The following table reports the volume per atom, band gap and bulk modulus of 12 crystals with the zinc-blende structure. All values were computed at the PBE+D3 level with VASP.

| crystal | volume per atom (Å³) | band gap (eV) | bulk modulus (GPa) |
|---|---|---|---|
| InSb | 35.569 | 0.0 | 40.9 |
| BAs | 13.735 | 1.2 | 134.8 |
| BP | 11.570 | 1.2 | 166.3 |
| BN | 5.910 | 4.5 | 379.5 |
| SiC | 10.404 | 1.4 | 217.6 |
| GaAs | 23.251 | 0.3 | 64.8 |
| AlSb | 29.732 | 1.2 | 52.8 |
| GaSb | 29.378 | 0.0 | 49.0 |
| InAs | 28.919 | 0.0 | 51.7 |
| SnC | 16.346 | 0.7 | 129.3 |
| AlAs | 23.125 | 1.5 | 70.5 |
| ZnSe | 22.684 | 1.3 | 64.0 |

The data indicate an inverse tendency: where the volume per atom is larger, the bulk modulus is mostly lower. Not all crystals follow this pattern. The volume per atom is larger for GaAs (23.251 Å³) than for ZnSe (22.684 Å³), whereas the bulk modulus of GaAs (64.8 GPa) is higher than that of ZnSe (64.0 GPa). Those 3 crystals that contain antimony show a mean volume per atom of 31.560 Å³, whereas the others show 17.327 Å³. Replacing one element by the next member of its group does not shift the volume per atom in a single direction: AlSb 29.732 Å³, GaSb 29.378 Å³, InSb 35.569 Å³.